# Values of transverse speed of sound and longitudinal speed of sound calculated for crystals of space group I4/mmm

Calculations with PET-OMAD-S, carried out in UPET, provided the transverse speed of sound and longitudinal speed of sound of the 14 crystals of space group I4/mmm given in the table. Mean atomic masses were obtained from the chemical formulas rather than from the calculations.

```
crystal   mean atomic mass (u)  transverse speed of sound (km/s)  longitudinal speed of sound (km/s)
TiAl3                    32.20                               4.9                               7.835
Y3InN4                   54.70                               3.9                               6.683
CaNi2P2                  43.88                               3.8                               6.516
MoGe2                    80.40                               3.7                               6.116
W3Si4                    94.84                               3.7                               6.101
BaMg2Si2                 48.42                               3.4                               5.441
CaCo2Ge2                 60.64                               3.1                               5.411
BaFe2P2                  62.19                               3.0                               5.011
LaOs2Si2                115.11                               2.7                               4.696
Pd8Mo                   105.26                               2.4                               5.015
Ca                       40.08                               2.3                               4.193
ZrCd3                   107.11                               1.9                               3.742
TlPd3                   130.91                               1.8                               3.991
TlCu2Se2                 97.88                               1.5                               2.890
```

The highest transverse speed of sound in the table is found for TiAl3, at 4.9 km/s, and the lowest for TlCu2Se2, at 1.5 km/s. Where the transverse speed of sound is higher, the longitudinal speed of sound is mostly higher too. An exception to this trend is BaFe2P2: its transverse speed of sound is higher than that of Pd8Mo (3.0 km/s vs 2.4 km/s), yet its longitudinal speed of sound is lower (5.011 km/s vs 5.015 km/s).